Calculated Debye temperature, Poisson's ratio and formation energy of crystals that contain selenium

For this exercise we took 16 crystals that contain selenium and calculated their Debye temperature, Poisson's ratio and formation energy with PET-MAD-S 1.6+D3(BJ), using UPET 0.3.1. The results are in the table.

| crystal | elastic Debye temperature (K) | Poisson's ratio | formation energy (eV/atom) |
|---|---|---|---|
| MgZn4Se2S3 (R3m) | 312.5 | 0.32 | -1.0927 |
| Al4Cu4Te3SeS4 (P1) | 304.8 | 0.31 | -0.7079 |
| Mg3CdSe2S2 (Pm) | 260.8 | 0.35 | -1.3914 |
| Hg3SeS2 (P3m1) | 141.0 | 0.40 | -0.2546 |
| Zn2GeSe2S2 (P-42m) | 285.1 | 0.26 | -0.7106 |
| Zn2Cd2SeS3 (Pmm2) | 252.0 | 0.35 | -0.8985 |
| Na8Se3S (Pm-3m) | 293.2 | 0.24 | -1.3104 |
| Sb2Te2Se (Cm) | 177.4 | 0.25 | -0.1925 |
| Sb4TeSe5 (Cm) | 203.8 | 0.26 | -0.2659 |
| Hg6Te4SeS (C222) | 128.8 | 0.38 | -0.1968 |
| Zn2Cd3Se2S3 (R3m) | 228.5 | 0.36 | -0.8419 |
| CdHgSeS (P3m1) | 167.3 | 0.38 | -0.5093 |
| Mg2Zn3SeS4 (R3m) | 326.9 | 0.33 | -1.2673 |
| Cd6Te4SeS (C222) | 161.3 | 0.36 | -0.6082 |
| Ga2CuAgTe3Se (Pc) | 195.2 | 0.34 | -0.3328 |
| Mg2Cd2SeS3 (Pmm2) | 247.7 | 0.36 | -1.2389 |

Next we compared the formation energy with the Debye temperature. Crystals with a higher formation energy mostly had a lower Debye temperature, though not in every case. The trend breaks for Al4Cu4Te3SeS4 and Mg2Cd2SeS3. Although the formation energy of Al4Cu4Te3SeS4 is higher (-0.7079 eV/atom, compared with -1.2389 eV/atom for Mg2Cd2SeS3), the Debye temperature of Al4Cu4Te3SeS4 is higher (304.8 K, compared with 247.7 K).

We found a further exception when we compared MgZn4Se2S3 with Mg3CdSe2S2. The formation energy of MgZn4Se2S3 was higher, at -1.0927 eV/atom against -1.3914 eV/atom, while its Debye temperature was higher, at 312.5 K against 260.8 K. Looking down the formation energy column, we found the largest value for Sb2Te2Se (-0.1925 eV/atom) and the smallest for Mg3CdSe2S2 (-1.3914 eV/atom).